The following table gives effective hole mass, transverse speed of sound and Poisson's ratio for 10 crystals of four elements. These are calculated values, obtained with the unnamed plane-wave code at the PBE level.

```
crystal,structure,hole mass (mₑ),transverse speed of sound (km/s),Poisson's ratio
BaCuAgO2,C2/c,0.906,1.73,0.357
BaZrAg2Te4,Cmm2,0.573,1.25,0.295
HfSi4GeN8,Pm,1.219,3.60,0.357
Li2CuMo2O8,P-1,2.624,2.82,0.221
LuSc2AlO6,R3,1.966,3.82,0.300
LuYAl2O6,P-3m1,1.252,3.86,0.288
Be2Al3GaO8,Pm,2.530,4.35,0.323
Zn3CdSeS3,Amm2,0.336,2.40,0.313
TiSnPb2O6,P4mm,0.640,2.07,0.320
LuScSi2O7,C2,2.979,3.76,0.303
```

At the top of the range for effective hole mass is LuScSi2O7, with 2.979 mₑ. At the bottom is Zn3CdSeS3, with 0.336 mₑ. A larger effective hole mass tends to go with a higher transverse speed of sound, although not in every case. This does not hold for every pair. Li2CuMo2O8 has the larger effective hole mass (2.624 mₑ against 1.252 mₑ for LuYAl2O6), yet its transverse speed of sound is lower: 2.82 km/s against 3.86 km/s. BaCuAgO2 and Zn3CdSeS3 should be flagged as well. In spite of the larger effective hole mass of BaCuAgO2 (0.906 mₑ, compared with 0.336 mₑ for Zn3CdSeS3), the transverse speed of sound of BaCuAgO2 is lower, at 1.73 km/s against 2.40 km/s. Splitting the table, the 7 crystals that contain oxygen give a mean effective hole mass of 1.842 mₑ and the others 0.709 mₑ.

These results say nothing about whether every crystal listed can be synthesised. Some are known only from calculation.